Computed density, mean nearest-neighbour distance and formation energy across crystals that contain indium

Calculations with Quantum ESPRESSO 7.5 at the rev-vdW-DF2 level have now been completed for 18 crystals that contain indium, and the table gives their density, mean nearest-neighbour distance and formation energy.

```
crystal     structure  density (g/cm³)  mean nearest-neighbour distance (Å)  formation energy (eV/atom)
InGe2BiTe5       P3m1              6.8                               2.9831                     -0.1724
InGeBiTe4         R3m              6.9                               2.9734                     -0.1832
In4GeTe6S       P-3m1              6.2                               2.9097                     -0.2436
In2SbCl         P-6m2              4.1                               2.9066                     -0.2847
In2TeSe         P-6m2              5.5                               2.7629                     -0.3866
InGeTe3         P-31m              5.9                               2.6572                     -0.1624
In2SeS          P-6m2              5.0                               2.6062                     -0.5421
Ga5InTe6           Cm              5.4                               2.6040                     -0.3150
GaInSe2          I4cm              5.5                               2.5910                     -0.5327
AlIn3Se4           Cm              5.0                               2.5742                     -0.5630
GaInSe2          P3m1              5.2                               2.5664                     -0.5330
GaInSeS        P6_3mc              4.8                               2.5149                     -0.5750
InAuBrCl         Amm2              7.1                               2.5125                     -0.5346
ZnIn2S4           R3m              4.4                               2.4570                     -0.6715
In4GeC2           R3m              6.3                               2.4348                      0.7971
GaInS2             Cm              4.7                               2.4198                     -0.6309
Ga2In2SeS3         Cm              4.5                               2.4116                     -0.6127
Zn3In2S6         P3m1              4.3                               2.3845                     -0.7368
```

The highest formation energy in the table belongs to In4GeC2, at 0.7971 eV/atom, and the lowest to Zn3In2S6, at -0.7368 eV/atom. Looking across the table, density and formation energy tend to rise together, although the trend is not strict.

The trend does not hold for AlIn3Se4 and In2SbCl. Although AlIn3Se4 has the higher density (5.0 g/cm³ against 4.1 g/cm³), its formation energy is lower: -0.5630 eV/atom against -0.2847 eV/atom. Taking the 5 crystals that contain germanium separately, their mean formation energy is 0.0071 eV/atom, and that of the others -0.5322 eV/atom. Similar densities do not mean similar formation energies, as In4GeTe6S and In4GeC2 show with 6.2 g/cm³ and 6.3 g/cm³ against -0.2436 eV/atom and 0.7971 eV/atom.